**Computed elastic constant C44 and shear modulus of selected crystals that contain oxygen**

The table below gives the elastic constant C44 and shear modulus of 12 crystals that contain oxygen, calculated with SevenNet-l3i5+D3(BJ) in SevenNet 0.13.0. The mean atomic mass is not a result of the calculations. It follows directly from the formula.

```
crystal              C44 (GPa)  shear modulus (GPa)  mean atomic mass (u)
KLiTaNbO6 (R3)           18.14                 33.4                 41.59
LiAsO3 (R-3c)            19.61                 23.7                 25.97
HfO2 (P4_2/nmc)          24.16                 67.2                 70.16
GaInCu2O4 (P-3m1)        24.75                 44.2                 46.95
Rb3Ta3B2O12 (P-62m)      40.98                 72.9                 50.64
TiSnPb2O6 (P4mm)         49.67                 57.4                 67.70
SiGeSn2O8 (I-4m2)        76.07                 83.6                 38.84
Mg4Ti2SiGeO12 (R3)       78.40                 88.1                 24.28
Mg2TiSiO6 (R3)           81.64                 93.0                 22.06
ScGa2InO6 (P-3m1)        94.61                 75.5                 39.52
TaAlPb2O6 (P4/mmm)       98.90                 99.7                 71.83
Al3InO6 (R3)            101.29                110.9                 29.18
```

In most cases, a crystal whose shear modulus is higher also has a higher elastic constant C44. One exception is Mg4Ti2SiGeO12. Its shear modulus of 88.1 GPa is higher than the 75.5 GPa of ScGa2InO6, but its elastic constant C44, 78.40 GPa, is lower than that of ScGa2InO6, 94.61 GPa. Of all entries, KLiTaNbO6 shows the lowest elastic constant C44, 18.14 GPa, while Al3InO6 shows the highest, 101.29 GPa.